Young's modulus, minimum optical phonon frequency and maximum zone-centre phonon frequency without LO shift in crystals that contain titanium

Here are 10 crystals that contain titanium, each with its Young's modulus, minimum optical phonon frequency and maximum zone-centre phonon frequency without LO shift as calculated by MACE-MPA-0. The calculations were run in MACE 0.3.16.

| crystal | Young's modulus (GPa) | min. optical phonon at Γ (cm⁻¹) | max. phonon at Γ, no LO shift (cm⁻¹) |
|---|---|---|---|
| Ti5Mo2C3N4 (Cm) | 422.26 | 90.63 | 636.9 |
| Hf2Ti2VN5 (C2/m) | 325.91 | 106.78 | 593.9 |
| TiCo6W (P4/mmm) | 318.29 | 136.31 | 273.6 |
| TiNbSi4 (F222) | 299.48 | 183.39 | 383.3 |
| Ti4Al2CO (P-3m1) | 227.33 | 100.23 | 592.0 |
| HfTi2WO8 (Imm2) | 205.62 | 50.92 | 698.0 |
| TiTaNb2Co8 (R3m) | 195.70 | 71.95 | 336.7 |
| Ba2TiPbO6 (Amm2) | 121.57 | 67.65 | 661.9 |
| HfTi3Se8 (C2/m) | 80.34 | 41.31 | 234.6 |
| Ti12Zn2TlSn (P-6m2) | 64.98 | 68.83 | 194.8 |

As a rule of thumb, the Young's modulus follows the minimum optical phonon frequency here. A crystal whose minimum optical phonon frequency is higher mostly has a Young's modulus that is higher. The tendency does not hold everywhere. Compared with Ti5Mo2C3N4, TiNbSi4 has a higher minimum optical phonon frequency (183.39 cm⁻¹ against 90.63 cm⁻¹) but a lower Young's modulus (299.48 GPa against 422.26 GPa). No crystal here exceeds TiNbSi4 in minimum optical phonon frequency, which reaches 183.39 cm⁻¹, and none falls below HfTi3Se8, at 41.31 cm⁻¹.